The maximum shift of a host atom and gap between filled and empty levels given below for 17 point defects in crystals that contain tantalum were obtained from PBEsol calculations performed with VASP 6.6.1.

```
crystal      crystal structure                                             defect  max. shift of a host atom (Å)  gap between filled and empty levels (eV)
K3Ta2NbO9               P4/mmm                Nb-on-Ta antisite, cell of 30 atoms                           0.01                                     1.568
TaNb3N4                   Pmm2  Ta-on-Nb antisite (site 1 of 3), cell of 32 atoms                           0.01                                     0.000
TaAs2                     C2/m                       Ta vacancy, cell of 35 atoms                           0.10                                     0.000
NaLiTa2O6                   R3                Li-on-Na antisite, cell of 40 atoms                           0.13                                     3.309
TaAgO3                    R-3c                Ag-on-Ta antisite, cell of 40 atoms                           0.18                                     0.000
Ta3NbO10                    P1         O vacancy (site 1 of 10), cell of 27 atoms                           0.19                                     0.611
CaZrTa2O8                   C2          O vacancy (site 2 of 4), cell of 23 atoms                           0.20                                     0.958
NaLiTaNbO6                  C2          O vacancy (site 1 of 3), cell of 29 atoms                           0.22                                     1.108
LuScTa2O8                   P2  Lu-on-Ta antisite (site 1 of 2), cell of 24 atoms                           0.23                                     0.000
LiTaO3                     R3c                Li-on-Ta antisite, cell of 40 atoms                           0.26                                     0.000
Y2TaNbO8                    C2                  Nb interstitial, cell of 25 atoms                           0.27                                     0.145
K2TaNbO6                P4/mmm                  Li interstitial, cell of 31 atoms                           0.28                                     0.000
Na3TaS4                  P-43m                        S vacancy, cell of 31 atoms                           0.28                                     1.525
LaYTa2O8                    P2                  Ta interstitial, cell of 25 atoms                           0.31                                     0.071
Li16TaNbP8O                 R3         Li vacancy (site 3 of 8), cell of 26 atoms                           0.39                                     0.000
Sr2TaGaO6                 I4/m          O vacancy (4-fold site), cell of 29 atoms                           0.51                                     2.206
LiTaGeO5                  C2/c                       Ta vacancy, cell of 31 atoms                           0.54                                     0.099
```

The gap between filled and empty levels and the maximum shift of a host atom do not appear to be correlated in any obvious way for these crystals. A mean gap between filled and empty levels of 1.981 eV is found for the 3 crystals that contain sodium, and a mean of 0.404 eV for all others.